Calculated maximum gap near the Fermi level, change in volume per atom and substitution energy of point defects in crystals that contain phosphorus

Below are 12 point defects in crystals that contain phosphorus with their maximum gap near the Fermi level, change in volume per atom and substitution energy, each calculated with PBEsol using the unnamed plane-wave code.

```
crystal      crystal structure                      defect  max. gap near the Fermi level (eV)  change in volume (%)  substitution energy (eV)
RuP3                       P-1  Te-doped, cell of 48 atoms                                 0.9                   1.8                     2.890
Ga5As3P2                   R3m   C-doped, cell of 40 atoms                                 0.7                  −2.4                     2.839
Ca5P8                     C2/m  La-doped, cell of 26 atoms                                 0.9                   0.4                    −0.043
Al3GaSb2AsP                 Pm  Sn-doped, cell of 32 atoms                                 0.4                   0.0                     1.079
MgSiP2                   I-42d   S-doped, cell of 40 atoms                                 1.1                  −0.5                     0.106
ZnSnP2                   I-42d  Lu-doped, cell of 40 atoms                                 0.9                   0.5                    −0.555
YAlAsP                    Pmm2  Te-doped, cell of 32 atoms                                 0.5                   1.6                     0.141
GaInP2                      Cm  Se-doped, cell of 36 atoms                                 0.3                   1.1                     0.559
CdGeP2                   I-42d  Si-doped, cell of 32 atoms                                 0.6                   0.5                     1.366
GaP                zinc blende   B-doped, cell of 54 atoms                                 1.3                  −1.8                     1.159
NaLiAsPN4                  I-4   S-doped, cell of 32 atoms                                 1.6                   4.6                     1.843
GaAlP2                   I-42d  In-doped, cell of 32 atoms                                 1.4                   1.3                     0.857
```

In this table there is no clear relation between the change in volume per atom and the substitution energy. The substitution energy spans from −0.555 eV for Lu-doped ZnSnP2 to 2.890 eV for Te-doped RuP3.